**Crystals that contain tantalum: bulk modulus, Fermi velocity and density of states near the Fermi level**

Below you will find 6 crystals that contain tantalum, each with its bulk modulus, Fermi velocity and density of states near the Fermi level. These numbers were calculated, not measured: the method is r2SCAN+rVV10, and the program is the unnamed code.

```
crystal,bulk modulus (GPa),mean Fermi velocity (×10⁵ m/s),DOS within 0.2 eV of the Fermi level (states/eV per atom)
TaC (rock salt),346.2,10.257,0.296
TaC (zinc blende),240.2,7.647,0.317
TaIr3 (Cu3Au type),360.6,6.776,0.303
TaC (P6_3/mmc),270.9,6.607,0.397
TaSe2 (CdI2 type),42.6,5.253,0.512
TaC (NiAs type),315.0,5.243,0.354
```

The bulk modulus runs from 42.6 GPa for TaSe2 up to 360.6 GPa for TaIr3. Crystals with a higher bulk modulus mostly have a lower density of states near the Fermi level. TaIr3 and TaC (rock salt) go against this. With 360.6 GPa, TaIr3 has the higher bulk modulus (for TaC (rock salt) it is 346.2 GPa), but the density of states near the Fermi level of TaIr3, 0.303 states/eV per atom, is higher than that of TaC (rock salt), 0.296 states/eV per atom.